# Table of ionisation energy, minimum direct gap and electron affinity for films that contain gallium

The table lists the ionisation energy, minimum direct gap and electron affinity of 21 films that contain gallium, calculated with WC in GPAW. The geometries were taken from an earlier relaxation with PBE.

```
crystal	crystal structure	film	ionisation energy (eV)	minimum direct gap (eV)	electron affinity (eV)
AlGaO3(100)	C2/m	17.7 Å	7.03	2.86	4.178
Ga3B2N5(110)	–	8 Å, B at the surface	6.08	1.39	5.065
Ga3AlN4(11-20)	P3m1	6.4 Å	5.94	1.96	3.977
GaN(110)	zinc blende	9.7 Å	5.85	1.59	4.342
AlGaInP3(11-20)	P3m1	4.0 Å	5.75	2.01	3.743
GaAlN2(11-20)	R3m	7.9 Å	5.65	1.82	3.835
AlGaPN(11-20)	R3m	7.1 Å	5.43	0.93	4.495
Ga5AsP4(010)	Cm	7.9 Å	5.32	1.45	4.129
Ga3In2P5(100)	Imm2	8.0 Å	5.32	1.41	3.911
GaP(10-10)	wurtzite	13.4 Å	5.26	1.43	3.955
Ga4InAs5(100)	Imm2	4.1 Å	5.26	1.60	3.759
Ga2AsP(11-20)	R3m	6.0 Å	5.24	0.61	4.870
AlGa2P2N(100)	Imm2	7.3 Å	5.16	0.42	4.747
GaIn2SbP2(11-20)	P3m1	6.4 Å	5.06	0.50	4.569
AlGaSbP(11-20)	R3m	8.3 Å	5.05	1.07	4.099
GaInAsN(11-20)	R3m	5.7 Å	4.98	0.64	4.718
GaAs(110)	zinc blende	16.3 Å	4.84	0.71	4.134
AlGa2Sb2As(100)	Imm2	4.3 Å	4.83	0.86	3.964
GaInSbAs(11-20)	R3m	6.6 Å	4.74	0.46	4.510
Ga2SbAs(11-20)	R3m	10.6 Å	4.62	0.46	4.163
GaInBiAs(11-20)	R3m	8.9 Å	4.49	0.49	3.999
```

The minimum direct gap ranges from 0.42 eV for AlGa2P2N(100) to 2.86 eV for AlGaO3(100). The ionisation energy and the minimum direct gap tend to rise together: a higher ionisation energy usually comes with a larger minimum direct gap. Ga3B2N5(110) and Ga4InAs5(100) run against this tendency. The ionisation energy is 6.08 eV for Ga3B2N5(110) and 5.26 eV for Ga4InAs5(100), but the minimum direct gap of Ga3B2N5(110), 1.39 eV, is smaller than that of Ga4InAs5(100), 1.60 eV. Another case is AlGa2P2N(100), whose ionisation energy (5.16 eV) is higher than that of AlGa2Sb2As(100) (4.83 eV), while its minimum direct gap (0.42 eV) is smaller than that of AlGa2Sb2As(100) (0.86 eV). Ga4InAs5(100) and Ga2AsP(11-20) have almost the same ionisation energy (5.26 eV and 5.24 eV) but clearly different minimum direct gap (1.60 eV and 0.61 eV).